Status of the band gap and surface energy calculations for films with (11-20) faces

In this round I calculated band gap and surface energy for 6 films with (11-20) faces using VASP with PBEsol, and I list the values here.

<table>
<tr><th>crystal</th><th>crystal structure</th><th>film</th><th>band gap (eV)</th><th>surface energy (J/m²)</th></tr>
<tr><td>TaNbC2(11-20)</td><td>P-6m2</td><td>7.4 Å</td><td>0.000</td><td>2.523</td></tr>
<tr><td>Si3GeSnC3(11-20)</td><td>R3m</td><td>5.0 Å</td><td>0.000</td><td>1.315</td></tr>
<tr><td>CrSb(11-20)</td><td>NiAs type</td><td>7.9 Å</td><td>0.000</td><td>1.278</td></tr>
<tr><td>NiAuPdSn(11-20)</td><td>P3m1</td><td>6.0 Å</td><td>0.000</td><td>1.127</td></tr>
<tr><td>Si3C(11-20)</td><td>P3m1</td><td>11.8 Å</td><td>0.000</td><td>0.585</td></tr>
<tr><td>MgPbSeS(11-20)</td><td>R3m</td><td>4.0 Å</td><td>2.474</td><td>0.300</td></tr>
</table>

Among these results, MgPbSeS(11-20) has the lowest surface energy (0.300 J/m²) and TaNbC2(11-20) the highest surface energy (2.523 J/m²). Broadly, a crystal with a larger band gap has a lower surface energy in these results.